# Crystals that contain platinum and their bulk modulus and Poisson's ratio

For 20 crystals that contain platinum, we calculated the bulk modulus and Poisson's ratio with PBEsol, running the unnamed code. Here is what came out.

| crystal | bulk modulus (GPa) | Poisson's ratio |
|---|---|---|
| Ti2AlPt (P3m1) | 149 | 0.31 |
| Co2Ni4Pt3 (C2/m) | 247 | 0.31 |
| Ta4NiPt (I422) | 243 | 0.32 |
| FePt3 (Cu3Au type) | 259 | 0.33 |
| ThPtSn (half-Heusler) | 120 | 0.33 |
| Pt4GeTe5 (R-3m) | 111 | 0.34 |
| Ga2Pt (antifluorite) | 129 | 0.42 |
| AuPt (CsCl type) | 223 | 0.43 |
| Ti2PtSi2 (P4/mbm) | 183 | 0.26 |
| CoNiPt4 (P4/nmm) | 263 | 0.32 |
| TaAgPt3 (Cm) | 245 | 0.33 |
| NiPtAs4 (P2_1/c) | 142 | 0.27 |
| Ba2SrPt3Sb3 (R32) | 66 | 0.34 |
| K4PdPt (R-3m) | 14 | 0.29 |
| Ti2Co3Pt2Ir (C2/m) | 184 | 0.20 |
| TaPt3 (Cu3Au type) | 290 | 0.37 |
| Cs2PtClF5 (I4mm) | 14 | 0.28 |
| YPtSn (half-Heusler) | 104 | 0.35 |
| Al2CuPt (P3m1) | 137 | 0.36 |
| VPt2 (Immm) | 279 | 0.29 |

Averaged over the 3 crystals that contain tantalum, the bulk modulus is 259 GPa. The other crystals average 154 GPa. As far as this table goes, the bulk modulus and the Poisson's ratio look unrelated.